Crystals of space group Pm and their minimum optical phonon frequency and Poisson's ratio

The table below lists 9 crystals of space group Pm with their minimum optical phonon frequency and Poisson's ratio. All values were calculated with PET-MAD-S 1.6+D3(BJ) in UPET 0.3.1.

| crystal | min. optical phonon at Γ (cm⁻¹) | Poisson's ratio |
|---|---|---|
| In8Te2Se3S3 | 17.7 | 0.276 |
| Ga4Tl4Se7S | 17.8 | 0.262 |
| Ga4In4Se7S | 19.3 | 0.259 |
| WMoSe3S | 21.3 | 0.210 |
| Bi3SbTe3Se3 | 37.2 | 0.272 |
| GaIn3TeSe3 | 38.6 | 0.266 |
| BiSb3Te6 | 40.5 | 0.254 |
| Sn4SeS7 | 67.8 | 0.263 |
| Si4GeSnN8 | 91.9 | 0.289 |

In this table there is no clear relation between minimum optical phonon frequency and Poisson's ratio. Taking only the 5 crystals that contain sulfur, the mean minimum optical phonon frequency comes to 28.8 cm⁻¹. The rest of the table gives 52.1 cm⁻¹. The minimum optical phonon frequency ranges from 17.7 cm⁻¹ for In8Te2Se3S3 up to 91.9 cm⁻¹ for Si4GeSnN8.